For 13 crystals that contain germanium, the density and volume per atom given below were obtained from SOGGA11 calculations performed in VASP. The mean atomic mass follows from the formula alone and was not calculated.

```
crystal	structure	density (g/cm³)	mean atomic mass (u)	volume per atom (Å³)
GeSe2	rutile	5.3	76.86	24.02
GeSn	zinc blende	5.5	95.67	28.70
Be2GeSnP4	I-4	3.7	41.66	18.52
Cu2GeSnP4	I-4	4.6	55.29	20.11
Si2Ge	I4_1/amd	3.4	42.93	20.74
CoGe2	fluorite	7.3	68.06	15.45
ZnGeAs2	I-42d	5.3	71.96	22.66
SiGe2Sn	P-4m2	4.9	73.01	24.66
Si3Ge4Sn	P-43m	4.5	61.69	22.85
SiGe	zinc blende	3.9	50.36	21.22
GeO2	rutile	6.1	34.88	9.53
Zn2GeSnAs4	I-4	5.4	77.72	24.06
ZnCu2GeSe2S2	Fmm2	5.0	60.90	20.38
```

Among the entries, the largest volume per atom belongs to GeSn, at 28.70 Å³, and the smallest to GeO2, at 9.53 Å³. Crystals with a larger volume per atom tend to have a higher mean atomic mass. Comparing Si2Ge with CoGe2 gives a counterexample. The volume per atom of Si2Ge (20.74 Å³) exceeds that of CoGe2 (15.45 Å³), while the mean atomic mass of Si2Ge (42.93 u) is lower than that of CoGe2 (68.06 u).